The density, volume per atom and formation energy given here for 7 crystals of space group Immm were obtained by calculation, with PET-OMAD-S as the method and UPET 0.3.1 as the code. The mean atomic mass is not a calculated result. It follows directly from the chemical formula.

```
crystal   density (g/cm³)  mean atomic mass (u)  volume per atom (Å³)  formation energy (eV/atom)
Ca5Se4S               3.7                  54.8                  24.6                      -2.081
Ba3Se2S               4.9                 100.3                  34.2                      -2.053
Rb6TeSe2              3.3                  88.7                  44.5                      -1.026
NbPS                  5.5                  52.0                  15.8                      -0.946
Y2AlSi2               4.4                  52.2                  19.8                      -0.801
NbPt2                17.2                 161.0                  15.5                      -0.728
Pb3TeSe2              8.3                 151.2                  30.1                      -0.465
```

The highest formation energy in this set belongs to Pb3TeSe2 (-0.465 eV/atom), and the lowest formation energy belongs to Ca5Se4S (-2.081 eV/atom). In general, a higher formation energy goes along with a higher density in these crystals, with some exceptions.

One exception is Rb6TeSe2 compared with Ca5Se4S. Although the formation energy of Rb6TeSe2 is higher, at -1.026 eV/atom against -2.081 eV/atom, its density of 3.3 g/cm³ is lower than the 3.7 g/cm³ of Ca5Se4S. Averaged over the 3 crystals that contain sulfur, the formation energy is -1.693 eV/atom. For the rest of the table the mean is -0.755 eV/atom.